# The formation energy and Fermi velocity of crystals of four elements

Below are calculated values of the formation energy and Fermi velocity for 12 crystals of four elements. The method is PBEsol, and the program is GPAW. Unlike the other columns, the mean atomic mass comes from the formula alone.

| crystal | structure | formation energy (eV/atom) | mean atomic mass (u) | mean Fermi velocity (×10⁵ m/s) |
|---|---|---|---|---|
| HfWCN | P3m1 | −0.7016 | 97.1 | 3.627 |
| MnAlCdCu | P4mm | −0.0280 | 64.5 | 4.714 |
| CaCuSeO | Pmmm | −1.0241 | 49.6 | 5.451 |
| CoCuTeSe | R3m | −0.0398 | 82.3 | 3.837 |
| NiCuTeSe | R3m | −0.1118 | 82.2 | 5.521 |
| TiInAgPd | F-43m | −0.2488 | 94.2 | 3.152 |
| GaCuAgPt | Pmmm | −0.2431 | 109.1 | 6.722 |
| CdCoNiGe | P4mm | −0.1117 | 75.7 | 3.708 |
| HfTiSiC | R3m | −0.7475 | 66.6 | 4.812 |
| MnCrSeS | P3m1 | −0.3638 | 54.5 | 2.549 |
| LiGaInPt | F-43m | −0.5524 | 96.6 | 10.865 |
| TiCuRuW | P4mm | 0.0429 | 99.1 | 3.260 |

Knowing the formation energy of a crystal here says little about its Fermi velocity. The Fermi velocity is highest for LiGaInPt, with 10.865 ×10⁵ m/s. It is lowest for MnCrSeS, with 2.549 ×10⁵ m/s. A calculated crystal is not necessarily one that can be made. These calculations do not decide this. Some of the crystals here are known only on paper.